**A comparison of band gaps in crystals of space group Fm-3m that contain oxygen**

Listed below are the band gaps of 10 crystals of space group Fm-3m that contain oxygen, as obtained from calculations at the HSE06@PBE level with GPAW. The geometries were taken from an earlier relaxation with PBEsol. The column for mean atomic mass is derived from the chemical formulae rather than from the calculations.

| crystal | band gap (eV) | mean atomic mass (u) |
|---|---|---|
| Mg2ZrPbO6 | 2.168 | 44 |
| Ca2LiReO6 | 3.281 | 37 |
| ZrHfPb2O6 | 3.507 | 78 |
| ZnWPb2O6 | 3.850 | 76 |
| Sr2CaMoO6 | 3.919 | 41 |
| Ba2LaTaO6 | 5.244 | 69 |
| Ca2ZrSnO6 | 5.442 | 39 |
| Sr2ZrSnO6 | 5.995 | 48 |
| Ba2ZrSnO6 | 6.069 | 58 |
| Sr2HfGeO6 | 6.486 | 52 |

For the crystals listed, band gap and mean atomic mass appear to be unrelated, at least in any clear way. The band gap ranges from 2.168 eV for Mg2ZrPbO6 to 6.486 eV for Sr2HfGeO6.